## Crystals that contain indium and their band gaps

For 11 crystals that contain indium, band gaps were calculated with VASP at the HSE06+D3(BJ) level, and the results are collected below. Relaxation of the structures had been done with PBEsol before this step. Mean atomic masses were taken from the formulas, not from the calculations.

```json
[
  {"crystal": "AlIn2As3", "structure": "P-3m1", "mean atomic mass (u)": 80.23, "band gap (eV)": 0.000},
  {"crystal": "In2SbP", "structure": "P-4m2", "mean atomic mass (u)": 95.59, "band gap (eV)": 0.417},
  {"crystal": "GaInAs2", "structure": "P3m1", "mean atomic mass (u)": 83.60, "band gap (eV)": 0.451},
  {"crystal": "InCu7O4", "structure": "P2/m", "mean atomic mass (u)": 51.97, "band gap (eV)": 0.518},
  {"crystal": "AlInSbAs", "structure": "Pmm2", "mean atomic mass (u)": 84.62, "band gap (eV)": 0.891},
  {"crystal": "Al2Ga3InAs6", "structure": "P3m1", "mean atomic mass (u)": 68.96, "band gap (eV)": 1.109},
  {"crystal": "AlIn4As3P2", "structure": "C2", "mean atomic mass (u)": 77.30, "band gap (eV)": 1.273},
  {"crystal": "GaIn3AsP3", "structure": "Amm2", "mean atomic mass (u)": 72.75, "band gap (eV)": 1.290},
  {"crystal": "GaIn2AsP2", "structure": "Cc", "mean atomic mass (u)": 72.71, "band gap (eV)": 1.527},
  {"crystal": "GaInCu2O4", "structure": "P-3m1", "mean atomic mass (u)": 46.95, "band gap (eV)": 1.835},
  {"crystal": "Al3InAs4", "structure": "P-43m", "mean atomic mass (u)": 61.93, "band gap (eV)": 2.189}
]
```

With some exceptions, the crystals whose mean atomic mass is higher show a smaller band gap. The trend does not hold for GaIn3AsP3 and InCu7O4. Although GaIn3AsP3 has the higher mean atomic mass (72.75 u against 51.97 u), its band gap is larger: 1.290 eV against 0.518 eV. Another exception concerns AlInSbAs and AlIn2As3. With 84.62 u against 80.23 u, AlInSbAs has the higher mean atomic mass of the two, but its band gap (0.891 eV) is larger than that of AlIn2As3 (0.000 eV). At 2.189 eV, the band gap of Al3InAs4 is the largest in the set, while AlIn2As3 comes lowest with 0.000 eV.